**Calculated mean nearest-neighbour distance, minimum optical phonon frequency and band gap for crystals that contain sulfur**

The table lists the mean nearest-neighbour distance, minimum optical phonon frequency and band gap of 14 crystals that contain sulfur, calculated with rVV10 in VASP. Unlike the other columns, the mean atomic mass is fixed by the formula alone.

| crystal | structure | mean nearest-neighbour distance (Å) | min. optical phonon at Γ (cm⁻¹) | band gap (eV) | mean atomic mass (u) |
|---|---|---|---|---|---|
| SiS2 | P2_1/c | 2.156 | 80.48 | 2.90 | 30.74 |
| ZrTiS4 | P-3m1 | 2.522 | -68.15 | 0.24 | 44.56 |
| Al4TeSeS2 | P3m1 | 2.472 | 22.64 | 0.64 | 47.33 |
| CrSBr | Pmmn | 2.452 | 72.85 | 0.34 | 54.65 |
| PdS2 | Pbca | 2.198 | 29.24 | 0.00 | 56.85 |
| CdZnS2 | P-6m2 | 2.406 | -29.84 | 0.19 | 60.48 |
| TiTeS | P3m1 | 2.562 | 107.22 | 0.00 | 69.18 |
| PdSeS | P2_1/c | 2.325 | 30.99 | 0.00 | 72.48 |
| InS | P6_3/mmc | 2.569 | 20.43 | 0.30 | 73.44 |
| Sn2SeS | Pmn2_1 | 2.751 | 30.95 | 0.68 | 87.11 |
| Hf2SeS3 | Cm | 2.585 | 51.68 | 0.84 | 88.69 |
| WTeS | P3m1 | 2.568 | 104.83 | 0.00 | 114.50 |
| WTeS | P-6m2 | 2.616 | 23.35 | 0.00 | 114.50 |
| Pb2SO | P-4m2 | 2.679 | -122.39 | 0.19 | 115.61 |

Sorting the rows by mean nearest-neighbour distance leaves the minimum optical phonon frequency without any recognisable pattern. TiTeS has the highest minimum optical phonon frequency in the table, 107.22 cm⁻¹, and Pb2SO has the lowest minimum optical phonon frequency, -122.39 cm⁻¹.

The table lists imaginary phonon frequencies as negative numbers. Where one appears, the structure is not stable in this form.